The table below lists the surface energy, net spin moment per atom and work function of 13 films with (11-20) faces. All values were calculated with LDA in Quantum ESPRESSO.

| crystal | crystal structure | film | surface energy (J/m²) | net moment per atom (μB) | work function (eV) |
|---|---|---|---|---|---|
| MnCdTe2(11-20) | P-3m1 | 8.1 Å | 0.37 | 1.23 | 5.06 |
| TiClF(11-20) | P6_3/mmc | 4.0 Å | 0.38 | 0.44 | 4.42 |
| CrAgTeSe(11-20) | R3m | 3.8 Å | 0.49 | 0.75 | 4.85 |
| MnSiSb2(11-20) | P3m1 | 4.0 Å | 0.60 | 0.86 | 5.00 |
| CrCuSe2(11-20) | R3m | 7.3 Å | 0.67 | 0.75 | 4.88 |
| CdNiO2(11-20) | P3m1 | 4.9 Å | 0.76 | 0.50 | 4.84 |
| MnTe(11-20) | NiAs type | 6.1 Å | 1.00 | 1.35 | 4.60 |
| MnBi(11-20) | NiAs type | 8.3 Å | 1.04 | 1.65 | 4.38 |
| TiAlO3(11-20) | R3c | 9.8 Å | 1.80 | 0.20 | 3.94 |
| NiPd(11-20) | R-3m | 6.6 Å | 2.30 | 0.52 | 4.93 |
| Co2Pd(11-20) | CdI2 type | 5.1 Å | 2.46 | 1.30 | 4.86 |
| NiPt(11-20) | R-3m | 6.7 Å | 2.60 | 0.50 | 5.18 |
| CoIrRu(11-20) | P3m1 | 5.3 Å | 3.33 | 0.44 | 5.05 |

No clear trend links the net spin moment per atom to the surface energy here. For the 4 crystals that contain manganese, the mean net spin moment per atom is 1.27 μB. It is 0.60 μB for all other crystals.